Using GPAW with MS2, we obtained the ionisation energy, band gap and electron affinity of 9 single layers, listed in the table below. Structures used here come from earlier relaxations with rev-vdW-DF2.

| crystal | ionisation energy (eV) | band gap (eV) | electron affinity (eV) |
|---|---|---|---|
| Ge2TeSe | 4.35 | 0.62 | 3.73 |
| Pb2TeSe | 4.42 | 0.92 | 3.50 |
| GeSnTe2 | 4.53 | 0.72 | 3.81 |
| GeSnSe2 | 4.82 | 0.84 | 3.98 |
| GeSnS2 | 4.87 | 0.99 | 3.88 |
| MoTe2 | 5.01 | 1.14 | 3.87 |
| MoSe2 | 5.46 | 1.50 | 3.96 |
| GeSnO2 | 5.84 | 1.77 | 4.06 |
| BN | 5.92 | 4.95 | 0.98 |

The ionisation energy and the band gap tend to move together. Where the ionisation energy is higher, the band gap is mostly larger too. GeSnTe2 and Pb2TeSe go against this tendency. GeSnTe2 has the higher ionisation energy (4.53 eV against 4.42 eV), yet its band gap, 0.72 eV, is smaller than that of Pb2TeSe, 0.92 eV. Among the 4 crystals that contain tellurium, the ionisation energy averages 4.58 eV. Outside this group the average is 5.38 eV.